Below are 19 crystals of three elements. For each, formation energy, density and mean nearest-neighbour distance were computed with PBEsol in Quantum ESPRESSO.

| crystal | formation energy (eV/atom) | density (g/cm³) | mean nearest-neighbour distance (Å) |
|---|---|---|---|
| LaYO3 (P-3m1) | −3.53 | 6.26 | 2.33 |
| Zr3TiO8 (P-43m) | −3.43 | 5.78 | 2.00 |
| K2AlF5 (P4/mmm) | −3.26 | 2.56 | 2.06 |
| ScGaO3 (Pnma) | −2.75 | 5.41 | 1.98 |
| BaSr3O8 (Immm) | −1.96 | 5.09 | 1.85 |
| Cs3SbBr6 (Fm-3m) | −1.45 | 3.69 | 3.14 |
| Li7InO4 (Pmmm) | −1.44 | 2.84 | 1.90 |
| TaNb2N3 (R32) | −1.37 | 10.64 | 2.21 |
| TiCrN2 (Imma) | −1.26 | 5.97 | 2.06 |
| TiMoN (I-4m2) | −0.97 | 7.48 | 2.06 |
| Ca2AuP (Cmcm) | −0.84 | 5.02 | 2.82 |
| RbAuO2 (Cmcm) | −0.84 | 6.06 | 2.20 |
| MgNiSb (half-Heusler) | −0.41 | 6.26 | 2.60 |
| ZnCd2Te3 (P3m1) | −0.36 | 5.79 | 2.72 |
| Ni3Au5Sn8 (P-3m1) | −0.25 | 10.98 | 2.64 |
| ZnHg2Te3 (I-4m2) | −0.20 | 7.26 | 2.74 |
| ZnCu3Pd2 (P-3m1) | −0.17 | 10.16 | 2.54 |
| Ta6AuPd (Pm-3) | −0.12 | 16.86 | 2.64 |
| CoCuPt2 (R3m) | 0.01 | 16.08 | 2.55 |

Formation energy and density go together, as a rule. A higher formation energy mostly comes with a higher density. Compare Ca2AuP with LaYO3. The formation energy is −0.84 eV/atom for Ca2AuP and −3.53 eV/atom for LaYO3. The density is 5.02 g/cm³ and 6.26 g/cm³. So Ca2AuP has the higher formation energy and yet the lower density. A further exception: ZnCd2Te3 has a higher formation energy than TaNb2N3 (−0.36 eV/atom vs. −1.37 eV/atom), but its density is lower (5.79 g/cm³ vs. 10.64 g/cm³).